Calculated estimated Vickers hardness and transverse speed of sound for crystals that contain aluminium

Using PET-OMAD-S in UPET, the estimated Vickers hardness and transverse speed of sound were calculated for 18 crystals that contain aluminium, and the results are tabulated below.

| crystal | estimated Vickers hardness (GPa) | transverse speed of sound (km/s) |
|---|---|---|
| Al7As5P2 (R3m) | 5.68 | 3.35 |
| AlIn2Sb2P (I-4m2) | 3.72 | 2.22 |
| Al5As2P3 (R3m) | 5.96 | 3.67 |
| Al2InAs3 (I-4m2) | 4.58 | 2.61 |
| AlIn4As3P2 (Cm) | 4.29 | 2.40 |
| AlGaSbAs (I2_12_12_1) | 4.98 | 2.64 |
| AlGaIn2Sb3As (Cm) | 3.45 | 2.08 |
| AlBP2 (R3m) | 9.56 | 4.91 |
| Al2InSbAs2 (Imm2) | 3.99 | 2.40 |
| Al5Sb4As (Cm) | 4.52 | 2.68 |
| AlGa5N6 (Cm) | 15.61 | 4.27 |
| AlIn6Sb7 (I-4m2) | 3.25 | 1.98 |
| GaAlN2 (Cm) | 16.13 | 4.75 |
| AlIn2SbAs2 (Imm2) | 3.88 | 2.23 |
| Al5InSb5As (Cm) | 3.97 | 2.42 |
| Al2BAsP2 (Imm2) | 8.13 | 4.16 |
| Al2InAs3 (Imm2) | 4.64 | 2.63 |
| Al2In2SbP3 (Cmm2) | 4.58 | 2.69 |

The estimated Vickers hardness of GaAlN2 is the highest in the table, at 16.13 GPa, and that of AlIn6Sb7 the lowest, at 3.25 GPa. The estimated Vickers hardness and the transverse speed of sound broadly move together: crystals with a higher estimated Vickers hardness generally have a higher transverse speed of sound. AlGaSbAs and Al2In2SbP3 run against this: AlGaSbAs has the higher estimated Vickers hardness (4.98 GPa against 4.58 GPa), yet its transverse speed of sound is lower, 2.64 km/s against 2.69 km/s. The mean estimated Vickers hardness is 10.04 GPa over the 4 crystals that contain gallium and 5.05 GPa over the remainder.